# Point defects in crystals that contain germanium: distance to the site's neighbours and change in volume per atom

We report the distance to the site's neighbours and change in volume per atom of 9 point defects in crystals that contain germanium. The values were obtained from PET-OMAD-S calculations in UPET.

```
crystal    crystal structure                      defect  mean distance to neighbours (Å)  change in volume (%)
NaGe3P3               Pmc2_1  Sr-doped, cell of 28 atoms                           3.0886                  1.12
Nb5Ge3                I4/mcm                    8.33% Bi                           2.7805                  2.12
SiGeSn2                 R-3m                    12.5% Ga                           2.5739                 -0.26
Si3Ge4Sn                 R3m                    6.25% As                           2.5449                  0.42
Si9Ge2C                 P3m1  In-doped, cell of 36 atoms                           2.4938                  0.92
Ge3Sn                 Pmn2_1                     8.33% P                           2.4822                 -0.55
SiGe7                   P3m1  Al-doped, cell of 32 atoms                           2.4461                  0.71
Si3Ge5Sn2               Imm2                       10% P                           2.3645                 -1.16
Si7Ge                     Pm                     7.14% P                           2.3282                 -0.96
```

Crystals with a larger change in volume per atom tend to have a larger distance to the site's neighbours as well. A departure from this pattern appears for In-doped Si9Ge2C and SiGeSn2 with 12.5% Ga. The change in volume per atom is larger for In-doped Si9Ge2C (0.92 %) than for SiGeSn2 with 12.5% Ga (-0.26 %), yet the distance to the site's neighbours is smaller for In-doped Si9Ge2C (2.4938 Å) than for SiGeSn2 with 12.5% Ga (2.5739 Å). Averaged over the 4 crystals that contain tin, the change in volume per atom is -0.39 %, against 0.78 % for the rest.